### Computed effective hole mass, effective electron mass and minimum direct gap for crystals of space group R3m

Calculated values, mBJ in VASP 6.6.1: effective hole mass, effective electron mass and minimum direct gap for 8 crystals of space group R3m, one row per crystal. The structures are not relaxed at this level. I took them from a PBEsol relaxation done beforehand. Unlike the other columns, the mean atomic mass is not computed but read off the formula.

```
crystal     hole mass (mₑ)  mean atomic mass (u)  electron mass (mₑ)  minimum direct gap (eV)
GaBN2                  0.7                  27.1               0.486                    4.175
Al5As2P3               0.4                  37.8               0.367                    2.873
Mg2Zn3SeS4             0.6                  45.2               0.280                    3.298
AlGa3AsP3              0.3                  50.5               0.367                    2.342
ScAgS2                 0.6                  54.2               0.848                    2.591
Al4SbAs3               0.3                  56.8               0.372                    1.448
ScAgSe2                0.5                  77.7               0.763                    2.126
ScAgTe2                0.3                 102.0               0.627                    1.317
```

In ScAgS2 0.6 mₑ, ScAgSe2 0.5 mₑ, ScAgTe2 0.3 mₑ, where only one element changes down a group, the effective hole mass decreases every time. The effective hole mass and the minimum direct gap tend to rise together in this table, although a few rows break the pattern.

One exception is ScAgS2: its effective hole mass is larger than that of Al5As2P3 (0.6 mₑ against 0.4 mₑ), yet its minimum direct gap is smaller (2.591 eV against 2.873 eV). Taking only the 3 crystals that contain aluminium, I get a mean effective hole mass of 0.3 mₑ. The others give 0.5 mₑ.